Computed density of states near the Fermi level and work function for films that contain sulfur

Here we look at 11 films that contain sulfur. For each one, the density of states near the Fermi level and work function were computed with r2SCAN, using VASP, and the results are collected in the table.

| crystal | crystal structure | film | DOS within 0.2 eV of the Fermi level (states/eV per atom) | work function (eV) |
|---|---|---|---|---|
| CuS2(001) | Pa-3 | 5.7 Å | 0.829 | 5.44 |
| CoS(10-10) | NiAs type | 14.3 Å | 0.699 | 5.29 |
| Pd4S(100) | P-42_1c | 5.1 Å | 1.007 | 5.10 |
| Cd4TeS3(11-20) | R-3m | 5.8 Å | 0.354 | 5.02 |
| NaCu4S4(11-20) | P-3m1 | 7.5 Å | 0.342 | 4.93 |
| Nb3S4(0001) | P6_3/m | 8.4 Å | 0.628 | 4.39 |
| V5S4(101) | I4/m | 5.9 Å | 0.610 | 3.84 |
| Zr2S(11-20) | CdI2 type | 7.0 Å | 0.909 | 3.31 |
| Sc3S2(11-20) | R-3m | 7.1 Å | 0.842 | 3.06 |
| ScS(110) | rock salt | 9.1 Å | 0.698 | 2.93 |
| YS(001) | rock salt | 10.9 Å | 0.486 | 2.34 |

If you look for a link between density of states near the Fermi level and work function here, you will not find a clear one.